## Effective electron mass and effective hole mass for a set of single layers that contain selenium

Using GLLB-SC in GPAW, we obtain the effective electron mass and effective hole mass of 14 single layers that contain selenium. The table below lists the results. For the structures, we rely on a prior relaxation with PBEsol.

| crystal | electron mass (mₑ) | hole mass (mₑ) |
|---|---|---|
| InSbTeSe2 | 0.27 | 0.4 |
| Ge2TeSe | 0.11 | 0.1 |
| Ga3Sb3Te2Se6S | 0.31 | 0.4 |
| GaIn2Se3 | 0.20 | 3.4 |
| BiSb3Te3Se3 | 0.12 | 0.7 |
| ZrHfSe4 | 0.30 | 0.2 |
| HgSbSe3 | 0.18 | 0.4 |
| Al2GaIn3Te2Se4 | 0.25 | 0.3 |
| Sc2Te2Se | 0.49 | 0.2 |
| W2MoSe6 | 0.46 | 0.5 |
| HgSbSe2S | 0.27 | 0.3 |
| Sb2As2Te2SeS3 | 0.30 | 0.3 |
| ScSbTeSe2 | 0.18 | 0.5 |
| Hg2Sb2Se5S | 0.22 | 0.3 |

Sc2Te2Se has the largest effective electron mass in the table, 0.49 mₑ, and Ge2TeSe has the smallest, 0.11 mₑ. We find no clear connection between the effective electron mass and the effective hole mass of these crystals.